**Calculated effective hole mass and formation energy for crystals of space group P2_1**

We calculated the effective hole mass and formation energy of 13 crystals of space group P2_1 with PBEsol, using VASP. The results are summarized in the table.

<table>
<tr><th>crystal</th><th>hole mass (mₑ)</th><th>formation energy (eV/atom)</th></tr>
<tr><td>ZrHf3O8</td><td>3.663</td><td>-3.65</td></tr>
<tr><td>SiGeSn2O8</td><td>1.508</td><td>-1.97</td></tr>
<tr><td>NbInS2O2</td><td>1.511</td><td>-1.50</td></tr>
<tr><td>GeCO4</td><td>4.118</td><td>-1.34</td></tr>
<tr><td>Cs2HgI4</td><td>0.611</td><td>-1.22</td></tr>
<tr><td>Na5AlSe2S2</td><td>1.661</td><td>-1.11</td></tr>
<tr><td>Mg2SiGeN4</td><td>1.592</td><td>-1.02</td></tr>
<tr><td>GaInSeS</td><td>0.426</td><td>-0.50</td></tr>
<tr><td>Co2SbAsS2</td><td>0.481</td><td>-0.49</td></tr>
<tr><td>In4Se3S</td><td>0.254</td><td>-0.48</td></tr>
<tr><td>Cd2SiGeN4</td><td>1.108</td><td>-0.39</td></tr>
<tr><td>Al2GaInSbAs3</td><td>0.117</td><td>-0.26</td></tr>
<tr><td>SiGe5</td><td>0.256</td><td>0.12</td></tr>
</table>

Among these crystals, GeCO4 has the largest effective hole mass (4.118 mₑ) and Al2GaInSbAs3 the smallest (0.117 mₑ). As a rule, the effective hole mass is smaller where the formation energy is higher, though the trend is not strict. One exception is Na5AlSe2S2. Its formation energy of -1.11 eV/atom is higher than the -1.97 eV/atom of SiGeSn2O8, but its effective hole mass, 1.661 mₑ, is larger than that of SiGeSn2O8, 1.508 mₑ. Cd2SiGeN4 and GaInSeS likewise depart from the pattern. The formation energy is higher for Cd2SiGeN4 (-0.39 eV/atom) than for GaInSeS (-0.50 eV/atom), whereas the effective hole mass is larger for Cd2SiGeN4 (1.108 mₑ) than for GaInSeS (0.426 mₑ). The mean effective hole mass is 2.700 mₑ among the 4 crystals that contain oxygen and 0.723 mₑ among those that do not.